Each of the 7 crystals that contain gallium in the table has been treated with PBEsol in Quantum ESPRESSO, and the elastic constant C33, minimum direct gap, formation energy and Young's modulus given there are the results of these calculations.

| crystal | structure | C33 (GPa) | minimum direct gap (eV) | formation energy (eV/atom) | Young's modulus (GPa) |
|---|---|---|---|---|---|
| Y3GaN4 | R-3m | 331.9 | 1.290 | -1.3896 | 190.74 |
| AlGaB2N4 | R3m | 676.8 | 3.568 | -0.8337 | 349.10 |
| Mg2GaAgSe4 | I-42m | 62.6 | 1.328 | -0.8052 | 44.02 |
| GaBN2 | P-4m2 | 504.3 | 3.469 | -0.6634 | 436.52 |
| GaCuS2 | I-42d | 120.6 | 0.810 | -0.6214 | 99.92 |
| CaGaGeH | P3m1 | 71.1 | 0.826 | -0.4910 | 103.56 |
| AlGa3P4 | P-4m2 | 131.7 | 1.485 | -0.4487 | 127.82 |

The highest elastic constant C33 in the table, 676.8 GPa, belongs to AlGaB2N4, whereas Mg2GaAgSe4 has the lowest, 62.6 GPa. The table shows a general tendency for the Young's modulus to rise with the elastic constant C33, even if individual crystals depart from it. The tendency is not without exceptions. Thus AlGaB2N4 has a higher elastic constant C33 than GaBN2 (676.8 GPa against 504.3 GPa), yet its Young's modulus is lower: 349.10 GPa compared with 436.52 GPa. Averaged over the 3 crystals that contain nitrogen, the elastic constant C33 is 504.3 GPa, whereas the others average 96.5 GPa.